A survey of crystals of three elements by calculated effective electron mass and band gap

For 11 crystals of three elements, the effective electron mass and band gap listed here were calculated with r2SCAN, using VASP. Structural relaxation preceded these calculations and was done with PBE. Mean atomic masses are taken from the formula rather than from the calculations.

| crystal | structure | electron mass (mₑ) | band gap (eV) | mean atomic mass (u) |
|---|---|---|---|---|
| ScBN2 | Cm | 1.0 | 0.91 | 20.9 |
| VAlO4 | P6_3mc | 3.1 | 3.65 | 23.7 |
| Ti2Si3C5 | R3m | 0.8 | 0.98 | 24.0 |
| AlAsO3 | R3m | 0.7 | 4.24 | 30.0 |
| Na6BrCl5 | Cmmm | 0.4 | 5.59 | 32.9 |
| Sn2CO6 | C2 | 0.4 | 2.35 | 38.4 |
| InAlN2 | P-4m2 | 0.2 | 1.43 | 42.5 |
| HfGeO4 | Ima2 | 0.8 | 4.58 | 52.5 |
| CuAgCl2 | P3m1 | 0.3 | 0.58 | 60.6 |
| Cd2TeS | P-4m2 | 0.1 | 0.86 | 96.1 |
| LaLuSe3 | P2_1/m | 0.6 | 1.82 | 110.2 |

A larger effective electron mass is, for the most part, accompanied by a lower mean atomic mass. One exception is LaLuSe3: its effective electron mass is larger than that of InAlN2 (0.6 mₑ against 0.2 mₑ), yet its mean atomic mass, 110.2 u, is higher than that of InAlN2, 42.5 u.